### Calculated lattice parameter c and Poisson's ratio across crystals of the WC type

The table lists the lattice parameter c and Poisson's ratio of 9 crystals of the WC type, which we calculate with PET-OMAD-S in UPET.

| crystal | c (Å) | Poisson's ratio |
|---|---|---|
| TiS | 3.1841 | 0.193 |
| TiSe | 3.3639 | 0.206 |
| ZrS | 3.4269 | 0.225 |
| ZrSe | 3.6051 | 0.234 |
| ZrTe | 3.8575 | 0.235 |
| VSe | 3.2299 | 0.237 |
| LiPd | 4.1417 | 0.307 |
| AuPt | 4.7993 | 0.405 |
| YNb | 5.1616 | 0.424 |

- Crystals with a higher Poisson's ratio mostly have a larger lattice parameter c as well.
- One exception involves VSe and ZrS. The Poisson's ratio of VSe is higher (0.237 against 0.225), but its lattice parameter c is smaller (3.2299 Å against 3.4269 Å).
- Going down the group in ZrS 0.225, ZrSe 0.234, ZrTe 0.235, the Poisson's ratio increases every time.
- The table places YNb at the top in Poisson's ratio, with 0.424, and TiS at the bottom, with 0.193.